We look at 8 crystals of space group R3. Their maximum atomic spin moment and degree of spin polarisation near the Fermi level were calculated with optB88-vdW. The code was VASP 6.6.1. The crystal structures were relaxed beforehand with PBEsol. Mean atomic mass comes from the formula alone. No calculation is needed.

```
crystal	max. spin moment of an atom (μB)	degree of spin polarisation (%)	mean atomic mass (u)
Co3RuSi4	0.2	35.71	48.8
AlCo4Ge3	0.3	51.30	60.1
ZnCo4Ge3	0.5	37.53	64.9
MnCo3Si3Pb	1.5	54.64	65.4
GaCo4Ge3	0.3	49.74	65.4
InCo4Ge3	0.3	50.51	71.1
MnCo3Ge3Pb	2.1	54.54	82.1
MnCo3Sn3Pb	2.5	51.51	99.4
```

As a rule, a higher degree of spin polarisation near the Fermi level comes with a larger maximum atomic spin moment. The rule is not strict. The tendency does not hold for AlCo4Ge3 and ZnCo4Ge3. The degree of spin polarisation near the Fermi level is 51.30 % for AlCo4Ge3 and 37.53 % for ZnCo4Ge3. The maximum atomic spin moment is 0.3 μB for AlCo4Ge3 and 0.5 μB for ZnCo4Ge3, so smaller for AlCo4Ge3. The degree of spin polarisation near the Fermi level of AlCo4Ge3 is 51.30 %. For MnCo3Sn3Pb, it is 51.51 %, nearly the same. But the maximum atomic spin moment values are 0.3 μB and 2.5 μB. Keep in mind that some of these crystals exist only on paper. The calculations do not show which ones can be made.